Mean nearest-neighbour distance and surface energy computed for films with (110) faces

For 13 films with (110) faces, the mean nearest-neighbour distance and surface energy were calculated with MACE-MPA-0 in MACE 0.3.16 and collected in the table below.

```json
[
  {"crystal": "SiO2(110)", "crystal structure": "I-42d", "film": "8.8 Å", "mean nearest-neighbour distance (Å)": 1.60, "surface energy (J/m²)": 1.9},
  {"crystal": "Nb2O5(110)", "crystal structure": "C2/m", "film": "11.0 Å", "mean nearest-neighbour distance (Å)": 1.86, "surface energy (J/m²)": 0.6},
  {"crystal": "FeCoNi2B2(110)", "crystal structure": "Fmm2", "film": "7.2 Å", "mean nearest-neighbour distance (Å)": 2.03, "surface energy (J/m²)": 2.8},
  {"crystal": "Nb4V2C3(110)", "crystal structure": "C2/m", "film": "6.0 Å", "mean nearest-neighbour distance (Å)": 2.06, "surface energy (J/m²)": 2.7},
  {"crystal": "CrCo2Si(110)", "crystal structure": "Heusler", "film": "3.9 Å", "mean nearest-neighbour distance (Å)": 2.34, "surface energy (J/m²)": 1.9},
  {"crystal": "NiPtSi2(110)", "crystal structure": "P4mm", "film": "6.9 Å", "mean nearest-neighbour distance (Å)": 2.37, "surface energy (J/m²)": 0.9},
  {"crystal": "AlAs(110)", "crystal structure": "zinc blende", "film": "4.1 Å", "mean nearest-neighbour distance (Å)": 2.43, "surface energy (J/m²)": 0.6},
  {"crystal": "AlCoAg(110)", "crystal structure": "I4mm", "film": "8.2 Å", "mean nearest-neighbour distance (Å)": 2.46, "surface energy (J/m²)": 1.4},
  {"crystal": "Fe2CoRh(110)", "crystal structure": "Heusler", "film": "8.2 Å", "mean nearest-neighbour distance (Å)": 2.51, "surface energy (J/m²)": 2.1},
  {"crystal": "MgS(110)", "crystal structure": "rock salt", "film": "20.1 Å", "mean nearest-neighbour distance (Å)": 2.56, "surface energy (J/m²)": 0.8},
  {"crystal": "ZrSi(110)", "crystal structure": "Cmcm", "film": "14.0 Å", "mean nearest-neighbour distance (Å)": 2.57, "surface energy (J/m²)": 2.2},
  {"crystal": "TiAlRu2(110)", "crystal structure": "Heusler", "film": "8.5 Å", "mean nearest-neighbour distance (Å)": 2.58, "surface energy (J/m²)": 2.5},
  {"crystal": "Al5NiAg2(110)", "crystal structure": "Pmm2", "film": "11.6 Å", "mean nearest-neighbour distance (Å)": 2.61, "surface energy (J/m²)": 0.6}
]
```

No crystal in the table exceeded Al5NiAg2(110) in mean nearest-neighbour distance, which came to 2.61 Å, and none fell below SiO2(110), at 1.60 Å. In these data, the mean nearest-neighbour distance did not follow the surface energy in any recognisable way.